Using GPAW at the PBEsol level, we computed the densities of states near the Fermi level of 9 crystals that contain platinum. The table collects these results. Each crystal structure was first relaxed with r2SCAN, and the calculations started from these geometries. The mean atomic mass in the table is not a result of the calculations. It follows from the formula alone.

```
crystal,DOS within 0.2 eV of the Fermi level (states/eV per atom),mean atomic mass (u)
InPt3 (Cu3Au type),0.775,175.0
BaPt5 (P6/mmm),0.644,185.5
PtSn4 (Ccce),0.349,134.0
NaPt3B (P6/mmm),0.301,123.8
Pt3Sn (Cu3Au type),0.298,176.0
ZrPtP2Cl2 (P2/m),0.278,69.9
PdPtSi2 (Pmc2_1),0.245,89.4
GaPt (P2_13),0.224,132.4
PtSnS4 (P2/m),0.137,73.7
```

In most cases, the crystal with the higher density of states near the Fermi level also has the higher mean atomic mass. PtSn4 and Pt3Sn go against this. The density of states near the Fermi level is higher for PtSn4 (0.349 states/eV per atom) than for Pt3Sn (0.298 states/eV per atom), whereas the mean atomic mass of PtSn4, 134.0 u, is lower than that of Pt3Sn, 176.0 u. A second exception is ZrPtP2Cl2 compared with GaPt: the density of states near the Fermi level of ZrPtP2Cl2 is higher (0.278 states/eV per atom against 0.224 states/eV per atom), yet its mean atomic mass is lower (69.9 u against 132.4 u). The density of states near the Fermi level ranges from 0.137 states/eV per atom for PtSnS4 to 0.775 states/eV per atom for InPt3. Compare NaPt3B and Pt3Sn. The density of states near the Fermi level hardly differs (0.301 states/eV per atom against 0.298 states/eV per atom), while the mean atomic mass differs clearly (123.8 u against 176.0 u).